All values in the table come from rev-vdW-DF2 calculations in CP2K 2026.2, and they cover the minimum direct gap and effective hole mass of 7 crystals that contain scandium.

| crystal | structure | minimum direct gap (eV) | hole mass (mₑ) |
|---|---|---|---|
| ScGe2SbTe5 | P3m1 | 0.4 | 0.130 |
| ScGe2SbSe5 | P3m1 | 0.7 | 0.461 |
| ScGe2SbS5 | P3m1 | 0.8 | 0.783 |
| ScTlSe2 | R-3m | 1.1 | 0.234 |
| ScCuS2 | P3m1 | 1.5 | 0.488 |
| ScGaO3 | R3m | 1.9 | 0.620 |
| YScAl4N6 | Cm | 2.8 | 1.478 |

Of all the crystals here, YScAl4N6 has the largest minimum direct gap (2.8 eV) and ScGe2SbTe5 the smallest (0.4 eV). Crystals with a larger minimum direct gap mostly have a larger effective hole mass as well, though not in every case. Against this, ScCuS2 has a larger minimum direct gap than ScGe2SbS5 (1.5 eV against 0.8 eV), while its effective hole mass is smaller: 0.488 mₑ against 0.783 mₑ. In the series ScGe2SbS5 0.8 eV, ScGe2SbSe5 0.7 eV, ScGe2SbTe5 0.4 eV, only one element changes, moving down its group, and the minimum direct gap goes down every time. One caveat: calculations like these can't show that every crystal here can be made, and some exist only on paper.